The table below lists the mean nearest-neighbour distance, density and maximum zone-centre phonon frequency without LO shift of 7 crystals of space group C2/m that contain oxygen, all calculated with MACE-MPA-0 in MACE.

| crystal | mean nearest-neighbour distance (Å) | density (g/cm³) | max. phonon at Γ, no LO shift (cm⁻¹) |
|---|---|---|---|
| HfTi2SiO8 | 1.88 | 5.730 | 801.3 |
| Mn3CrO8 | 1.92 | 4.864 | 629.9 |
| ZrHfGe2O8 | 1.96 | 6.609 | 751.3 |
| CuSnO3 | 1.96 | 5.714 | 627.8 |
| LiAu7O4 | 2.01 | 11.569 | 674.7 |
| ZrNbO4 | 2.05 | 4.928 | 597.7 |
| NaMnO2 | 2.08 | 3.978 | 527.2 |

The mean nearest-neighbour distance and the maximum zone-centre phonon frequency without LO shift largely run against each other here: a larger mean nearest-neighbour distance usually comes with a lower maximum zone-centre phonon frequency without LO shift. One departure concerns ZrHfGe2O8 and Mn3CrO8. With 1.96 Å, ZrHfGe2O8 has a larger mean nearest-neighbour distance than Mn3CrO8 with 1.92 Å, but its maximum zone-centre phonon frequency without LO shift is higher: 751.3 cm⁻¹ compared with 629.9 cm⁻¹. The mean nearest-neighbour distance is largest for NaMnO2 (2.08 Å) and smallest for HfTi2SiO8 (1.88 Å).